Calculated values of the surface energy, minimum direct gap and ionisation energy are reported for 18 films that contain oxygen. All calculations were performed with GPAW 26.7.0 at the PBEsol level.

| crystal | crystal structure | film | surface energy (J/m²) | minimum direct gap (eV) | ionisation energy (eV) |
|---|---|---|---|---|---|
| MgGeO3(100) | Pnma | 5.1 Å | 1.31 | 2.3 | 6.20 |
| MgZn2O3(100) | Cmc2_1 | 9.7 Å | 1.09 | 1.9 | 6.43 |
| NaNO2(010) | Imm2 | 10.8 Å | 0.34 | 2.1 | 6.21 |
| Sn2PbO3(010) | P2_1/m | 3.9 Å | 0.45 | 1.6 | 5.00 |
| Sr2ZrTiO6(100) | I4/m | 8.4 Å | 1.15 | 2.9 | 6.09 |
| NaLaO2(11-20) | R-3m | 7.3 Å | 1.01 | 2.6 | 3.73 |
| NaAgO(110) | I4/mmm | 19.9 Å | 0.33 | 1.4 | 3.96 |
| AlPO4(100) | I-4 | 5.1 Å | 0.61 | 5.4 | 8.46 |
| Ta2O5(110) | Cmmm | 3.7 Å | 0.64 | 2.9 | 6.80 |
| TiSiO4(110) | Imm2 | 14.6 Å | 1.27 | 0.9 | 6.29 |
| ZrGeO4(100) | I-4m2 | 3.8 Å | 0.80 | 3.4 | 7.78 |
| AlAgO2(11-20) | R-3m | 5.8 Å | 1.30 | 1.5 | 5.25 |
| TaNbO5(010) | Cm | 5.8 Å | 0.73 | 2.5 | 6.21 |
| ZnCdO2(11-20) | P3m1 | 8.4 Å | 0.76 | 0.7 | 5.80 |
| SnSiO4(100) | I-4 | 10.5 Å | 0.61 | 2.6 | 7.99 |
| CO2(0001) | P3_221 | 4.6 Å | -0.80 | 5.6 | 9.22 |
| ZnSb2O6(100) | P4_2/mnm | 4.7 Å | 1.15 | 1.7 | 7.83 |
| TiMoN2O2(001) | C2/m | 18.9 Å | 0.78 | 1.5 | 6.43 |

For the crystals considered here, minimum direct gap and surface energy vary largely independently of each other. The upper end of the surface energy range is occupied by MgGeO3(100) (1.31 J/m²) and the lower end by CO2(0001) (-0.80 J/m²).